# Table of crystals of space group Fm-3m with their computed elastic constant C12 and longitudinal speed of sound

What you see in the table are the elastic constant C12 and longitudinal speed of sound of 14 crystals of space group Fm-3m, calculated with PBE using Quantum ESPRESSO 7.5.

```
crystal    C12 (GPa)  longitudinal speed of sound (km/s)
Ba2ZrPbO6      73.81                               5.637
Na2NbSbO6      64.71                               8.031
Sr2CaMoO6      55.17                               5.790
Ag2SiF6        27.31                               2.909
Cs2NaInF6      23.37                               3.469
RbKCa2F6       20.24                               5.310
Cs2NaBiF6      19.38                               3.157
K2InAgCl6      19.01                               3.472
Sr6BiAsN2      17.67                               4.364
Tl2SiF6        14.91                               2.126
Rb2SiF6        11.99                               2.917
Cs2GeF6        10.24                               2.373
K2ReCl6         8.83                               2.566
Rb2WCl6         8.16                               2.247
```

- The elastic constant C12 spans from 8.16 GPa for Rb2WCl6 up to 73.81 GPa for Ba2ZrPbO6.
- The longitudinal speed of sound and the elastic constant C12 mostly go up together here. Where the longitudinal speed of sound is higher, the elastic constant C12 is usually higher too.
- One pair that breaks the pattern is Sr6BiAsN2 and Ag2SiF6. The longitudinal speed of sound of Sr6BiAsN2 is 4.364 km/s and that of Ag2SiF6 is 2.909 km/s, yet the elastic constant C12 of Sr6BiAsN2, 17.67 GPa, is lower than the 27.31 GPa of Ag2SiF6.
- For the 3 crystals that contain oxygen, the elastic constant C12 averages 64.56 GPa, compared with 16.46 GPa for the remaining ones.